# The band gap and electron affinity of films with (100) faces that contain oxygen as calculated

Below are 11 films with (100) faces that contain oxygen with their band gap and electron affinity. All values are calculated, with WC in SIESTA. I had relaxed the crystal structures with PBE before these calculations.

| crystal | crystal structure | film | band gap (eV) | electron affinity (eV) |
|---|---|---|---|---|
| LaAlO3(100) | I4/mcm | 5.4 Å | 3.7 | 1.875 |
| VMnO4(100) | Pmn2_1 | 5.7 Å | 0.4 | 5.280 |
| SiGeO4(100) | Cmmm | 6.1 Å | 2.9 | 5.228 |
| VPO4(100) | I-4 | 10.5 Å | 0.4 | 6.144 |
| HfO2(100) | P4_2/nmc | 7.2 Å | 3.7 | 2.141 |
| ZrHfO4(100) | P2_1 | 5.1 Å | 3.4 | 3.794 |
| LaClO(100) | P4/nmm | 6.2 Å | 3.9 | 1.451 |
| LaNbSi2O8(100) | I-4m2 | 6.9 Å | 2.4 | 4.740 |
| Sr2TiSnO6(100) | I4/m | 11.3 Å | 2.6 | 3.463 |
| Al2O3(100) | C2/m | 17.4 Å | 4.2 | 2.788 |
| ZrO2(100) | P4_2/nmc | 3.6 Å | 3.6 | 2.667 |

In most pairs of crystals, the one with the larger band gap has the smaller electron affinity. One deviation concerns Al2O3(100) and LaAlO3(100): with 4.2 eV against 3.7 eV, Al2O3(100) has the larger band gap, yet its electron affinity, 2.788 eV, is larger than the 1.875 eV of LaAlO3(100).